Comparison of films that contain copper by calculated surface energy and mean nearest-neighbour distance

For 9 films that contain copper, the surface energy and mean nearest-neighbour distance were calculated with PET-OMat-S using UPET 0.3.1, and the results are given in the table.

| crystal | crystal structure | film | surface energy (J/m²) | mean nearest-neighbour distance (Å) |
|---|---|---|---|---|
| Th2Cu(101) | I4/mcm | 8.9 Å | 1.06 | 2.89 |
| Cu3Sn(0001) | P6_3/mmc | 8.6 Å | 0.96 | 2.63 |
| CoCu(10-10) | NiAs type | 6.4 Å | 1.80 | 2.43 |
| Al2Cu(010) | Cmcm | 11.7 Å | 1.09 | 2.65 |
| Al2NiCu(010) | Cm | 4.4 Å | 1.71 | 2.46 |
| La2InCu2(101) | P4/mbm | 7.1 Å | 0.90 | 2.78 |
| NiCu2(010) | Immm | 10.6 Å | 1.91 | 2.50 |
| Al3Cu4(11-20) | R-3m | 6.7 Å | 1.21 | 2.52 |
| CoCuSi2(010) | Pmc2_1 | 5.7 Å | 1.47 | 2.33 |

In most cases, the surface energy is lower where the mean nearest-neighbour distance is larger. An exception to this tendency is provided by NiCu2(010) and CoCuSi2(010): NiCu2(010) has the larger mean nearest-neighbour distance of the two (2.50 Å against 2.33 Å), yet its surface energy (1.91 J/m²) is higher than that of CoCuSi2(010) (1.47 J/m²).